## Crystals of three elements: density of states near the Fermi level and Fermi velocity

Density of states near the Fermi level and Fermi velocity, calculated with PBE+D4 in VASP, for 7 crystals of three elements. Values are below. Note on geometry. Relaxed earlier with PBEsol, a different method. Not computed: mean atomic mass. It is fixed by the formula.

<table>
<tr><th>crystal</th><th>DOS within 0.2 eV of the Fermi level (states/eV per atom)</th><th>mean atomic mass (u)</th><th>mean Fermi velocity (×10⁵ m/s)</th></tr>
<tr><td>LaGaIn (P-6m2)</td><td>0.554</td><td>107.8</td><td>5.0</td></tr>
<tr><td>LaInCu2 (Heusler)</td><td>0.388</td><td>95.2</td><td>5.4</td></tr>
<tr><td>BaGaAg2 (R-3m)</td><td>0.558</td><td>105.7</td><td>5.6</td></tr>
<tr><td>SrIn2Ag (P4/mmm)</td><td>0.363</td><td>106.3</td><td>6.9</td></tr>
<tr><td>GaInSb2 (R-3m)</td><td>0.571</td><td>107.0</td><td>9.0</td></tr>
<tr><td>Li2AlAg (F-43m)</td><td>0.321</td><td>37.2</td><td>10.0</td></tr>
<tr><td>Mg2CdAg (Heusler)</td><td>0.274</td><td>67.2</td><td>12.6</td></tr>
</table>

Where the mean atomic mass is higher, the density of states near the Fermi level is mostly higher as well. LaGaIn is an exception with respect to BaGaAg2. Its mean atomic mass is higher (107.8 u against 105.7 u), but its density of states near the Fermi level is lower (0.554 states/eV per atom against 0.558 states/eV per atom). GaInSb2 has the highest density of states near the Fermi level in the table, 0.571 states/eV per atom. Mg2CdAg has the lowest, 0.274 states/eV per atom. LaGaIn and SrIn2Ag barely differ in mean atomic mass (107.8 u, 106.3 u). In density of states near the Fermi level they are well apart (0.554 states/eV per atom, 0.363 states/eV per atom). Mean density of states near the Fermi level for the 3 crystals that contain gallium: 0.561 states/eV per atom. For the rest: 0.337 states/eV per atom.